Listed below are the band gaps of 12 crystals of four elements. The values were calculated with ABINIT at the PBE level. The geometries used here were obtained from an earlier relaxation with LDA. The values of the mean atomic mass are derived from the composition alone and are not results of the calculations.

```json
[
  {"crystal": "KLi4TaO5 (P-1)", "mean atomic mass (u)": 29.80, "band gap (eV)": 4.9},
  {"crystal": "WMoSi2Ge2 (C2/m)", "mean atomic mass (u)": 80.20, "band gap (eV)": 0.0},
  {"crystal": "B3AsPN (P3m1)", "mean atomic mass (u)": 25.39, "band gap (eV)": 0.3},
  {"crystal": "NaTaSO2 (P4/mmm)", "mean atomic mass (u)": 53.60, "band gap (eV)": 1.5},
  {"crystal": "Ca2TaAlO6 (I4/m)", "mean atomic mass (u)": 38.41, "band gap (eV)": 4.2},
  {"crystal": "In3AsPN (P3m1)", "mean atomic mass (u)": 77.39, "band gap (eV)": 0.0},
  {"crystal": "Sr2MgWO6 (I4/m)", "mean atomic mass (u)": 47.94, "band gap (eV)": 3.1},
  {"crystal": "CsPbIBr2 (P4/mmm)", "mean atomic mass (u)": 125.36, "band gap (eV)": 1.1},
  {"crystal": "TiAlWC (P6_3mc)", "mean atomic mass (u)": 67.67, "band gap (eV)": 0.0},
  {"crystal": "TaCrWC (P-3m1)", "mean atomic mass (u)": 107.20, "band gap (eV)": 0.0},
  {"crystal": "RbKSn2O3 (R-3m)", "mean atomic mass (u)": 58.57, "band gap (eV)": 0.9},
  {"crystal": "TaNbW2Mo2 (Amm2)", "mean atomic mass (u)": 138.91, "band gap (eV)": 0.0}
]
```

The mean band gap is 2.9 eV for the 5 members that contain oxygen and 0.2 eV for the remainder of the set. Crystals with a larger band gap tend to show a lower mean atomic mass. An exception is provided by CsPbIBr2 and TiAlWC: CsPbIBr2 has the larger band gap (1.1 eV against 0.0 eV), yet its mean atomic mass is higher (125.36 u against 67.67 u).